The table holds calculated band gap, work function and surface energy for 10 films that contain indium. All runs used PBE in Quantum ESPRESSO.

| crystal | crystal structure | film | band gap (eV) | work function (eV) | surface energy (J/m²) |
|---|---|---|---|---|---|
| TiNbInC(11-20) | P-6m2 | 7.9 Å | 0.000 | 3.6 | 2.152 |
| TiIn(11-20) | WC type | 7.7 Å | 0.000 | 3.7 | 0.987 |
| Sc2In(11-20) | P6_3/mmc | 7.6 Å | 0.000 | 3.8 | 1.131 |
| ZnIn2(101) | I4/mcm | 4.3 Å | 0.000 | 4.0 | 0.485 |
| Al3In(0001) | P6_3/mmc | 10.3 Å | 0.000 | 4.0 | 0.552 |
| Ga2InBi3(100) | I-4m2 | 9.3 Å | 0.000 | 4.0 | 0.282 |
| InAuSn(110) | I4mm | 4.7 Å | 0.000 | 4.2 | 0.382 |
| In4CoAu(11-20) | R-3m | 6.8 Å | 0.000 | 4.2 | 0.723 |
| InTe(001) | rock salt | 15.7 Å | 0.000 | 4.5 | 0.191 |
| TiInAs2(11-20) | P3m1 | 8.4 Å | 0.000 | 4.7 | 0.221 |

The work function and the surface energy tend to move in opposite directions in this table. I note an exception in In4CoAu(11-20) and Ga2InBi3(100). The work function is 4.2 eV for In4CoAu(11-20) and 4.0 eV for Ga2InBi3(100), and the surface energy is 0.723 J/m² and 0.282 J/m², so the surface energy of In4CoAu(11-20) is higher.